### Results for nitrogen vacancies in crystals that contain nitrogen: outward shift of the neighbours, density of states near the Fermi level and defect formation energy

Using VASP with PBE, we calculated the outward shift of the neighbours, density of states near the Fermi level and defect formation energy of 10 nitrogen vacancies in crystals that contain nitrogen. The table summarizes the values.

```
crystal    crystal structure                                                     defect  mean outward shift of neighbours (Å)  DOS within 0.4 eV of the Fermi level (states/eV per atom)  defect formation energy (eV)
AlGaAsN                  R3m                                N vacancy, cell of 27 atoms                                -0.172                                                      0.153                           0.5
Al3GaPN3                P3m1        N vacancy (next to 1 Al and 3 Ga), cell of 31 atoms                                -0.170                                                      0.117                           2.6
ZrHfTi2N4              I-4m2  N vacancy (next to 1 Hf, 3 Ti and 2 Zr), cell of 31 atoms                                 0.053                                                      0.422                           2.8
TiGa3N4                Pm-3m        N vacancy (next to 4 Ga and 2 Ti), cell of 31 atoms                                -0.119                                                      0.281                           2.0
HfTi2N3                P-3m1                 N vacancy (next to 6 Ti), cell of 23 atoms                                 0.077                                                      0.424                           2.7
ZrHfN2                P4/mmm        N vacancy (next to 4 Hf and 2 Zr), cell of 31 atoms                                 0.011                                                      0.343                           3.2
In3AsPN                 P3m1                                N vacancy, cell of 23 atoms                                 0.019                                                      0.192                          -0.1
Zr3CN2                 P-3m1                                N vacancy, cell of 23 atoms                                 0.055                                                      0.311                           3.1
Sc3TiN4                Pm-3m                 N vacancy (next to 6 Sc), cell of 31 atoms                                 0.064                                                      0.221                           3.7
HfTi3CN3              P4/mmm                 N vacancy (next to 6 Ti), cell of 31 atoms                                 0.150                                                      0.349                           2.0
```

In most cases, a higher density of states near the Fermi level goes together with a larger outward shift of the neighbours. Compare the N vacancy in ZrHfN2 and the N vacancy in Sc3TiN4: the density of states near the Fermi level is higher for the N vacancy in ZrHfN2 (0.343 states/eV per atom as opposed to 0.221 states/eV per atom), yet the outward shift of the neighbours of the N vacancy in ZrHfN2 is smaller, at 0.011 Å against 0.064 Å.

The N vacancy in TiGa3N4 and the N vacancy in In3AsPN likewise go against the tendency. With a density of states near the Fermi level of 0.281 states/eV per atom, the N vacancy in TiGa3N4 is above the N vacancy in In3AsPN at 0.192 states/eV per atom. Even so, the outward shift of the neighbours of the N vacancy in TiGa3N4 is smaller: -0.119 Å against 0.019 Å. The density of states near the Fermi level ranges from 0.117 states/eV per atom for the N vacancy in Al3GaPN3 to 0.424 states/eV per atom for the N vacancy in HfTi2N3. Of the crystals in the table, 4 contain hafnium. Their mean density of states near the Fermi level is 0.385 states/eV per atom, while the remaining crystals average 0.212 states/eV per atom. The density of states near the Fermi level of the N vacancy in ZrHfN2 (0.343 states/eV per atom) is close to that of the N vacancy in HfTi3CN3 (0.349 states/eV per atom), but the outward shift of the neighbours is clearly different, at 0.011 Å against 0.150 Å. All defects considered here are neutral. Their energies refer to atoms exchanged with the pure elements.